### Calculated values: volume per atom and band gap of crystals of two elements

The table below lists the volume per atom and band gap of 12 crystals of two elements, calculated with revPBE+D3(BJ) in VASP 6.6.1.

| crystal | structure | volume per atom (Å³) | band gap (eV) |
|---|---|---|---|
| KBr | rock salt | 36.0 | 4.72 |
| HfO2 | Pca2_1 | 11.4 | 4.36 |
| WS2 | P6_3/mmc | 16.7 | 0.82 |
| InP | zinc blende | 25.3 | 0.78 |
| CdSe | zinc blende | 28.4 | 0.72 |
| InSe | C2/m | 25.1 | 0.47 |
| GaSb | zinc blende | 28.4 | 0.17 |
| PbSe | CsCl type | 25.4 | 0.00 |
| MoS2 | P-3m1 | 16.1 | 0.00 |
| TiC | rock salt | 9.7 | 0.00 |
| HgSe | zinc blende | 29.2 | 0.00 |
| InAs | zinc blende | 28.2 | 0.00 |

No clear relation between the volume per atom and the band gap is apparent in this table.